**Computed c-axis Drude plasma energy, lattice parameter c and volume per atom of crystals of the WC type**

For 12 crystals of the WC type, the c-axis Drude plasma energy, lattice parameter c and volume per atom given here come from PBEsol calculations run in VASP.

```
crystal  c-axis Drude plasma energy (eV)  c (Å)  volume per atom (Å³)
WN                                   9.0  2.878                10.102
CuAg                                 8.6  4.343                14.224
FeRu                                 7.6  4.013                11.747
PtIr                                 7.1  4.495                14.622
AlAg                                 6.9  4.375                16.173
PtRu                                 6.7  4.382                14.200
NbC                                  5.2  2.858                11.335
CuPt                                 5.1  4.286                13.449
MgRu                                 5.0  4.399                14.969
MoC                                  4.0  2.807                10.176
ZrTi                                 3.4  4.857                19.651
VN                                   1.7  2.624                 8.357
```

In this set, c-axis Drude plasma energies and lattice parameters c vary without any clear connection. The c-axis Drude plasma energies span 1.7 eV (VN) to 9.0 eV (WN). NbC and CuPt have nearly the same c-axis Drude plasma energy (5.2 eV and 5.1 eV) but clearly different lattice parameters c (2.858 Å and 4.286 Å).